## Calculated gap between filled and empty levels and maximum atomic spin moment of point defects in crystals that contain oxygen

We calculated the gap between filled and empty levels and maximum atomic spin moment of 14 point defects in crystals that contain oxygen with PBEsol0, using the unnamed plane-wave code, and collected the results in the table. The structures themselves were relaxed with PBEsol, not with the method used for the values.

| crystal | crystal structure | defect | gap between filled and empty levels (eV) | max. spin moment of an atom (μB) |
|---|---|---|---|---|
| ZnGa2O4 | spinel | Cu-doped, cell of 28 atoms | 0.0 | 0.640 |
| SnSiO4 | P2 | Sn vacancy (site 1 of 2), cell of 35 atoms | 0.9 | 0.411 |
| Li2FeCoO4 | R-3m | Cd-doped, cell of 32 atoms | 1.0 | 0.847 |
| La2O3 | C2/m | 25% Ba, −4.5% biaxial strain in the (11-20) plane | 1.0 | 0.524 |
| ScGa2InO6 | R3 | Sc vacancy, cell of 39 atoms | 1.4 | 0.635 |
| Al2GaInO6 | Cm | Pb-doped, cell of 40 atoms | 1.5 | 0.283 |
| Na2Cu2TeO6 | C2/m | H interstitial, cell of 34 atoms | 2.0 | 0.727 |
| Hf2TiVO8 | Pm | O vacancy (site 6 of 8), cell of 23 atoms | 2.0 | 0.737 |
| NiSb2O4 | P4_2/mbc | Ni vacancy, cell of 27 atoms | 2.3 | 1.693 |
| NaLiNb2O6 | R3 | Cl-doped, cell of 40 atoms | 2.3 | 0.224 |
| ScFeO3 | R32 | O vacancy (next to 2 Fe), cell of 39 atoms | 2.4 | 3.940 |
| ZrHfSiGeO8 | I-4 | Ta-doped, cell of 48 atoms | 2.7 | 0.446 |
| Ba4Ti2PtO10 | Cmce | H interstitial, cell of 35 atoms | 3.1 | 0.467 |
| Mg3MnO4 | C2/m | Mg-on-Mn antisite, cell of 32 atoms | 4.5 | 4.199 |

Sorting by gap between filled and empty levels does not sort the crystals by maximum atomic spin moment in any clear way, so the two seem unrelated in this table. Mean gap between filled and empty levels: 1.0 eV for the 3 crystals that contain gallium, 2.2 eV for all others. Start with the extremes: the gap between filled and empty levels is largest for the Mg-on-Mn antisite in Mg3MnO4, at 4.5 eV, and smallest for Cu-doped ZnGa2O4, at 0.0 eV.